## Crystals that contain nickel compared by net spin moment per atom and density of states near the Fermi level

For 15 crystals that contain nickel we computed the net spin moment per atom and density of states near the Fermi level at the PBE level in SIESTA. The results are given in the following table. All calculations start from structures relaxed with PBEsol. The mean atomic mass column is derived from the formula alone and is not part of the computed results.

| crystal | structure | mean atomic mass (u) | net moment per atom (μB) | DOS within 0.2 eV of the Fermi level (states/eV per atom) |
|---|---|---|---|---|
| HfCoNiSi2 | I-4m2 | 70 | 0.13 | 0.61 |
| Fe2Ni2O | Cmmm | 49 | 1.51 | 0.63 |
| MnNi2Si | Heusler | 50 | 0.95 | 0.66 |
| MnNi | CsCl type | 57 | 2.17 | 0.74 |
| FeCoNi2 | Cmmm | 58 | 1.43 | 0.76 |
| Mn2Ni3Ir3 | P4mm | 108 | 0.80 | 0.86 |
| Co4Ni3W | P-4m2 | 74 | 0.69 | 0.89 |
| CoNi2Cu2 | R3m | 61 | 0.46 | 0.95 |
| Co5Ni4Ag | P3m1 | 64 | 1.13 | 1.00 |
| MnCoNi3Pd3 | P-4m2 | 76 | 1.07 | 1.02 |
| FeCo2Ni | P-6m2 | 58 | 1.57 | 1.05 |
| Co2Ni2Pt | R-3m | 86 | 1.04 | 1.20 |
| CoNiPdPt | Pm | 105 | 0.84 | 1.22 |
| Ni3Au2 | R-3m | 114 | 0.34 | 1.33 |
| CoNi6Pt | P4/mmm | 76 | 0.76 | 1.40 |

Looking at the density of states near the Fermi level, CoNi6Pt comes out on top with 1.40 states/eV per atom, and HfCoNiSi2 comes last with 0.61 states/eV per atom. On the whole, the density of states near the Fermi level goes up with the mean atomic mass: where the mean atomic mass is higher, the density of states near the Fermi level is mostly higher too. For Mn2Ni3Ir3 against FeCo2Ni it works the other way: the higher mean atomic mass belongs to Mn2Ni3Ir3 (108 u against 58 u), but the density of states near the Fermi level of Mn2Ni3Ir3 is lower (0.86 states/eV per atom against 1.05 states/eV per atom). Among the 3 crystals that contain platinum, the mean density of states near the Fermi level comes to 1.27 states/eV per atom. The other crystals reach a mean of 0.88 states/eV per atom.